For 8 crystals that contain aluminium we calculated the Fermi velocity and volume per atom with LDA in Quantum ESPRESSO, and the results are gathered in the table below.

```
crystal,structure,mean Fermi velocity (×10⁵ m/s),volume per atom (Å³)
AlPt,R-3m,9.91,14.3
TaAlCoRu,P4mm,3.37,13.3
TaAlNi2,Heusler,3.61,12.6
MnAlFe2,Heusler,1.11,10.6
Al2Pb,antifluorite,9.03,25.6
Al2CuAg,Heusler,8.84,14.1
NbAl,P-3m1,4.14,16.6
AlSb,rock salt,8.92,22.6
```

The volume per atom and the Fermi velocity broadly move together here, with a larger volume per atom typically paired with a higher Fermi velocity. One exception to this is AlSb, which has a larger volume per atom than AlPt (22.6 Å³ against 14.3 Å³), yet its Fermi velocity of 8.92 ×10⁵ m/s is lower than the 9.91 ×10⁵ m/s of AlPt. Looking at the volume per atom, the values span from 10.6 Å³ for MnAlFe2 to 25.6 Å³ for Al2Pb.